**On the density, shear modulus and transverse speed of sound of crystals of space group Cmmm**

The table lists the density, shear modulus and transverse speed of sound of 14 crystals of space group Cmmm, calculated with MACE-MPA-0 in MACE.

```
crystal     density (g/cm³)  shear modulus (GPa)  transverse speed of sound (km/s)
TaNbAl6                5.90               117.16                              4.46
Zr6CN5                 7.06               146.89                              4.56
NbBiO4                 6.89                57.59                              2.89
SnPb3Se4               7.41                21.26                              1.69
MnFe2Ni9               8.55               100.97                              3.44
SnPb3S4                6.75                24.23                              1.90
Zr3HfC2N2              8.42               186.64                              4.71
SnPb3Te4               7.47                20.35                              1.65
La3Al2FeO9             6.47               108.06                              4.09
Ti2Cr2CN3              6.02               115.95                              4.39
Ba3Zr2HfO9             6.66                89.03                              3.66
SnSiO4                 5.71               129.69                              4.77
AlW7                  17.24               117.09                              2.61
NbAl6Mo                4.82                93.87                              4.41
```

SnSiO4 had the highest transverse speed of sound, 4.77 km/s, and SnPb3Te4 the lowest, 1.65 km/s. As a tendency, crystals with a higher transverse speed of sound also showed a higher shear modulus. A counterexample was NbAl6Mo compared with AlW7. Its transverse speed of sound of 4.41 km/s exceeded the 2.61 km/s of AlW7, but its shear modulus of 93.87 GPa was lower than the 117.09 GPa of AlW7. For SnPb3S4 1.90 km/s, SnPb3Se4 1.69 km/s, SnPb3Te4 1.65 km/s, the transverse speed of sound went down with each step down the group.